Listed below are 15 mercury-doped crystals together with their distance to the site's neighbours and substitution energy. These quantities were computed with PBEsol, and the calculations were run in VASP 6.6.1.

```
crystal    crystal structure                                                                defect  mean distance to neighbours (Å)  substitution energy (eV)
BN               zinc blende                                            Hg-doped, cell of 54 atoms                           1.9634                      14.4
ScZnAlO4                 R3m                                            Hg-doped, cell of 28 atoms                           2.1461                       8.6
Sc3AlN4                 R-3m                                            Hg-doped, cell of 32 atoms                           2.2987                       6.8
Al2GaInN4              P-42m                                            Hg-doped, cell of 32 atoms                           2.2463                       6.2
KMgF3       cubic perovskite                                            Hg-doped, cell of 35 atoms                           2.8440                       4.8
Sc3InN4               I4/mmm                                            Hg-doped, cell of 32 atoms                           2.3591                       2.9
Al2Ru                   Fddd                                            Hg-doped, cell of 24 atoms                           2.7169                       2.5
GaIn3S6                   R3                                            Hg-doped, cell of 30 atoms                           2.7105                       2.2
Cu2ZnSnS4                I-4                                            Hg-doped, cell of 32 atoms                           2.5228                       1.4
Cd2SeS                  P3m1  Hg-doped, −2.4% biaxial strain in the (0001) plane, cell of 36 atoms                           2.6074                       0.8
Sb2Se3                     –                                     Hg-doped, sheet, cell of 35 atoms                           3.1880                       0.6
GaSb             zinc blende                                            Hg-doped, cell of 32 atoms                           2.7351                       0.6
AlSb                    Pa-3                                            Hg-doped, cell of 32 atoms                           2.8052                       0.4
InAg6Sn               P4/mmm                                            Hg-doped, cell of 32 atoms                           2.9341                       0.3
La2Al3In                Pmm2                                            Hg-doped, cell of 24 atoms                           2.7088                      −0.2
```

As a rule, though with some deviations, the crystals whose substitution energy is higher are those whose distance to the site's neighbours is smaller. A counterexample is provided by Hg-doped KMgF3 and Hg-doped Cd2SeS. With a substitution energy of 4.8 eV, Hg-doped KMgF3 exceeds the 0.8 eV of Hg-doped Cd2SeS in this respect, yet its distance to the site's neighbours is larger: 2.8440 Å, as opposed to 2.6074 Å for Hg-doped Cd2SeS. The values of the distance to the site's neighbours span the interval between 1.9634 Å, found for Hg-doped BN, and 3.1880 Å, found for Hg-doped Sb2Se3.

Energies are given for neutral defects, with the pure elements serving as the reference for atoms added or removed.